## A table of crystals of space group C2/c with their mean nearest-neighbour distance, band gap and minimum optical phonon frequency

For 11 crystals of space group C2/c, the table gives the mean nearest-neighbour distance, band gap and minimum optical phonon frequency. These are calculated values, obtained with PBEsol in the unnamed code.

| crystal | mean nearest-neighbour distance (Å) | band gap (eV) | min. optical phonon at Γ (cm⁻¹) |
|---|---|---|---|
| YNbO4 | 1.951 | 3.572 | 134 |
| Sc2AlN3 | 2.124 | 0.446 | 127 |
| TaAlO4 | 1.846 | 3.298 | 112 |
| LuTaO4 | 1.955 | 3.991 | 102 |
| ThTi2O6 | 1.952 | 3.240 | 82 |
| MgH2SO5 | 1.385 | 5.654 | 74 |
| Sr3Si2As4 | 2.603 | 0.779 | 52 |
| AuSb4 | 2.800 | 0.000 | 32 |
| Sr3Si2Sb4 | 2.766 | 0.380 | 32 |
| KAgSiO3 | 1.885 | 1.569 | −42 |
| NaMgAlS3 | 2.334 | 2.008 | −166 |

As a rule of thumb, a larger band gap goes with a smaller mean nearest-neighbour distance in this table, with some exceptions. LuTaO4 and KAgSiO3 go against this. Although LuTaO4 has the larger band gap of the two (3.991 eV and 1.569 eV), its mean nearest-neighbour distance of 1.955 Å is larger than the 1.885 Å of KAgSiO3. The mean band gap is 3.554 eV for the 6 crystals that contain oxygen and 0.723 eV for all the others.

Negative entries in this phonon table should not be read as ordinary frequencies. They mark imaginary frequencies, and an imaginary frequency tells us that the structure is not stable in the form given.